### Carbon vacancies: calculated maximum shift of a host atom, outward shift of the neighbours and defect formation energy

For 13 carbon vacancies, the maximum shift of a host atom, outward shift of the neighbours and defect formation energy were calculated with LDA, using the unnamed code. The results are given in the following table.

| crystal | crystal structure | defect | max. shift of a host atom (Å) | mean outward shift of neighbours (Å) | defect formation energy (eV) |
|---|---|---|---|---|---|
| K2PdC2 | P-3m1 | C vacancy, cell of 29 atoms | 0.8 | -0.673 | 3.6 |
| CaCN2 | R-3m | C vacancy, cell of 51 atoms | 0.6 | -0.594 | 3.3 |
| Si3GeSnC3 | P3m1 | C vacancy (site 1 of 3), cell of 31 atoms | 0.9 | -0.213 | 2.6 |
| Ta4GeC3 | P-43m | C vacancy, cell of 63 atoms | 0.1 | -0.144 | 1.5 |
| SiSn3C4 | P-43m | C vacancy, cell of 31 atoms | 0.2 | -0.042 | 1.6 |
| Si7SnC8 | F-43m | C vacancy (next to 3 Si and 1 Sn), cell of 31 atoms | 0.5 | -0.027 | 2.2 |
| TaNbC2 | P-6m2 | C vacancy (next to 2 Nb and 3 Ta), cell of 47 atoms | 0.1 | -0.016 | 1.3 |
| Ta2W2CN3 | Cmm2 | C vacancy, cell of 31 atoms | 0.0 | -0.010 | 2.9 |
| Al4C3 | R-3m | C vacancy (5-fold site), cell of 27 atoms | 0.3 | 0.001 | 2.9 |
| Hf4CN2 | I4/mmm | C vacancy, cell of 34 atoms | 0.1 | 0.027 | 2.4 |
| TaC | WC type | C vacancy, cell of 35 atoms | 0.1 | 0.061 | 0.4 |
| Hf5NbC6 | P-3m1 | C vacancy (site 1 of 3), cell of 47 atoms | 0.1 | 0.064 | 1.6 |
| Ti4VCrC4 | C2/m | C vacancy (next to 1 Cr, 3 Ti and 2 V), cell of 29 atoms | 0.1 | 0.064 | 1.9 |

A tendency was apparent for the outward shift of the neighbours to be smaller in crystals whose maximum shift of a host atom was larger. This did not hold for the C vacancy in Al4C3 and the C vacancy in Ta4GeC3. The maximum shift of a host atom of the C vacancy in Al4C3, 0.3 Å, exceeded that of the C vacancy in Ta4GeC3, 0.1 Å, but the outward shift of the neighbours of the C vacancy in Al4C3 was larger, at 0.001 Å against -0.144 Å. Only neutral defects were considered, and the pure elements served as the reservoir for exchanged atoms.